Computed minimum direct gap, electron affinity and ionisation energy for a set of films with (001) faces

For 7 films with (001) faces, the table reports the minimum direct gap, electron affinity and ionisation energy. All entries come from PBEsol calculations that we run in GPAW. A preceding relaxation with r2SCAN provides the crystal structures used here.

| crystal | crystal structure | film | minimum direct gap (eV) | electron affinity (eV) | ionisation energy (eV) |
|---|---|---|---|---|---|
| SnS2(001) | Fd-3m | 5.2 Å | 1.31 | 4.519 | 5.69 |
| InCl(001) | Cmcm | 11.3 Å | 1.85 | 3.394 | 5.11 |
| Pb4TeSe2S(001) | C2/m | 21.3 Å | 0.73 | 4.280 | 4.91 |
| SiGeO4(001) | P2/c | 7.0 Å | 2.80 | 4.204 | 7.00 |
| PtSbAs(001) | P2_13 | 6.2 Å | 0.34 | 4.610 | 4.91 |
| BaGeO3(001) | P2_12_12_1 | 6.4 Å | 3.62 | 1.625 | 5.16 |
| AlN(001) | rock salt | 10.1 Å | 3.74 | 1.187 | 4.92 |

PtSbAs(001) has the largest electron affinity in the table (4.610 eV), and AlN(001) has the smallest electron affinity (1.187 eV). A larger minimum direct gap mostly goes with a smaller electron affinity in this set. One exception is SnS2(001): its minimum direct gap is larger than that of Pb4TeSe2S(001) (1.31 eV against 0.73 eV), yet its electron affinity is larger (4.519 eV against 4.280 eV).